## Computed electron affinity, ionisation energy and minimum direct gap of films with (11-20) faces

This table lists the electron affinity, ionisation energy and minimum direct gap of 8 films with (11-20) faces. All values were calculated with r2SCAN in VASP 6.6.1. Before these calculations, the structures had been relaxed with PBEsol.

| crystal | crystal structure | film | electron affinity (eV) | ionisation energy (eV) | minimum direct gap (eV) |
|---|---|---|---|---|---|
| Al2PN(11-20) | R3m | 3.4 Å | 2.994 | 6.14 | 3.205 |
| AlGaPN(11-20) | P3m1 | 3.5 Å | 3.099 | 5.89 | 2.888 |
| GaInSbP(11-20) | P3m1 | 4.2 Å | 3.843 | 5.46 | 1.678 |
| AlBAs2(11-20) | R3m | 9.2 Å | 4.506 | 5.13 | 1.071 |
| Pb2SeS(11-20) | R-3m | 4.2 Å | 3.030 | 4.98 | 2.129 |
| TiSiC2(11-20) | P3m1 | 4.9 Å | 3.741 | 4.35 | 0.729 |
| CaZn2SbAs(11-20) | P3m1 | 8.5 Å | 3.197 | 4.27 | 1.069 |
| LaLuCO(11-20) | R3m | 7.1 Å | 1.822 | 2.69 | 0.909 |

Al2PN(11-20) has the largest minimum direct gap in the table, at 3.205 eV. TiSiC2(11-20) has the smallest minimum direct gap, at 0.729 eV. Compare the ionisation energy with the minimum direct gap. On the whole, a higher ionisation energy comes with a larger minimum direct gap. The tendency does not always hold. For GaInSbP(11-20) the ionisation energy is 5.46 eV, for Pb2SeS(11-20) it is 4.98 eV. The minimum direct gap of GaInSbP(11-20) is 1.678 eV, which is smaller than the 2.129 eV of Pb2SeS(11-20).